### Formation energy, density, minimum direct gap and mean nearest-neighbour distance of crystals that contain magnesium

In this section I turn to 7 crystals that contain magnesium. Their formation energy, density, minimum direct gap and mean nearest-neighbour distance, as listed below, come from calculations with r2SCAN that I carried out in the unnamed plane-wave code.

```
crystal,structure,formation energy (eV/atom),density (g/cm³),minimum direct gap (eV),mean nearest-neighbour distance (Å)
Mg2HfSnO6,R3,-2.872,6.52,4.740,2.03
Mg3Zn2O5,Immm,-2.397,4.98,3.774,2.10
MgZn3O4,R3m,-1.928,5.00,1.565,1.97
MgSn2TeO6,Fm-3m,-1.434,6.44,2.648,2.11
Mg4TeSe3,Pm-3m,-1.297,4.35,1.854,2.80
Mg2Pb2TeSe3,P3m1,-0.857,5.03,1.963,2.74
MgZnHgTe3,Imm2,-0.589,5.73,1.119,2.74
```

No crystal in the table exceeds Mg2HfSnO6 in minimum direct gap (4.740 eV), and none falls below MgZnHgTe3 (1.119 eV). A larger minimum direct gap goes, in most cases, with a lower formation energy.

A counterexample: Mg2Pb2TeSe3 (minimum direct gap 1.963 eV, formation energy -0.857 eV/atom) and MgZn3O4 (minimum direct gap 1.565 eV, formation energy -1.928 eV/atom). The minimum direct gap of Mg2Pb2TeSe3 is larger, yet its formation energy is higher. The mean minimum direct gap is 3.182 eV for the 4 crystals that contain oxygen and 1.645 eV for all the others.